### Data on mean nearest-neighbour distance, ionisation energy and minimum direct gap for films that contain lutetium

Calculations with LDA in VASP give the mean nearest-neighbour distance, ionisation energy and minimum direct gap of 6 films that contain lutetium, collected in the table.

| crystal | crystal structure | film | mean nearest-neighbour distance (Å) | ionisation energy (eV) | minimum direct gap (eV) |
|---|---|---|---|---|---|
| LuAl3O6(0001) | – | 9 Å, Lu at the surface | 1.84 | 2.3 | 0.8 |
| LuScO3(11-20) | P3m1 | 6.9 Å | 2.03 | 5.0 | 3.2 |
| LuScAl2N4(110) | – | 8 Å, Lu at the surface | 2.04 | 2.7 | 0.7 |
| LaLuO3(100) | Pnma | 5.9 Å | 2.12 | 5.5 | 3.1 |
| LuScAlN3(010) | Imm2 | 6.8 Å | 2.13 | 3.9 | 0.5 |
| LaLuN2(110) | P4/mmm | 5.0 Å | 2.25 | 2.5 | 0.1 |

Crystals with a larger mean nearest-neighbour distance tend to have a smaller minimum direct gap. LuScO3(11-20) departs from this trend: its mean nearest-neighbour distance of 2.03 Å exceeds the 1.84 Å of LuAl3O6(0001), yet its minimum direct gap of 3.2 eV is larger than the 0.8 eV of LuAl3O6(0001). With similar mean nearest-neighbour distances of 2.03 Å and 2.04 Å, LuScO3(11-20) and LuScAl2N4(110) still differ markedly in minimum direct gap: 3.2 eV against 0.7 eV. The largest mean nearest-neighbour distance belongs to LaLuN2(110) (2.25 Å), the smallest to LuAl3O6(0001) (1.84 Å).